# Distance to the site's neighbours and change in volume per atom for point defects in crystals that contain arsenic

Listed here are 16 point defects in crystals that contain arsenic with their distance to the site's neighbours and change in volume per atom. All values were calculated with PBEsol in the unnamed plane-wave code.

| crystal | crystal structure | defect | mean distance to neighbours (Å) | change in volume (%) |
|---|---|---|---|---|
| InAs | wurtzite | Fe-doped, cell of 36 atoms | 2.401 | -1.6 |
| CdSnAs2 | I-42d | Zn-doped, cell of 32 atoms | 2.498 | -1.3 |
| Ga2SbAs | R3m | P-doped, cell of 28 atoms | 2.424 | -0.8 |
| AlIn5As6 | Cm | Mg-doped, cell of 48 atoms | 2.574 | -0.6 |
| Ga3InAs4 | R3m | P-doped, cell of 48 atoms | 2.404 | -0.5 |
| Al4AsP3 | Amm2 | S-doped, cell of 48 atoms | 2.440 | -0.4 |
| Al3SbAsP | Cm | Te-doped, cell of 36 atoms | 2.715 | -0.4 |
| GaAs | I-4m2 | Si-doped, +3% biaxial strain in the (001) plane, cell of 32 atoms | 2.421 | -0.3 |
| Ba7Ga4As9 | Pmmn | Si-doped, cell of 40 atoms | 2.418 | -0.1 |
| Ga3Sb2As | Cmc2_1 | 16.7% Si | 2.562 | 0.0 |
| GaNiPdAs | Pmn2_1 | Ag-doped, cell of 32 atoms | 2.703 | 0.8 |
| Al2GaIn2As5 | R3m | Sn-doped, cell of 30 atoms | 2.632 | 1.0 |
| Ti4As3 | I-43d | Sc-doped, cell of 28 atoms | 2.766 | 1.1 |
| GaIn4Sb3As2 | Cm | Pb-doped, cell of 30 atoms | 2.866 | 1.3 |
| Ga4As3P | Amm2 | Te-doped, −1.5% biaxial strain in the (001) plane, cell of 32 atoms | 2.650 | 1.6 |
| MnCrAs | P4/nmm | Mg-doped, cell of 24 atoms | 2.686 | 3.1 |

On the whole, the change in volume per atom follows the distance to the site's neighbours, with a larger distance to the site's neighbours usually accompanied by a larger change in volume per atom. For Mg-doped AlIn5As6 and Si-doped Ba7Ga4As9, the tendency is reversed. Although Mg-doped AlIn5As6 has the larger distance to the site's neighbours (2.574 Å against 2.418 Å), its change in volume per atom of -0.6 % is smaller than that of Si-doped Ba7Ga4As9, -0.1 %.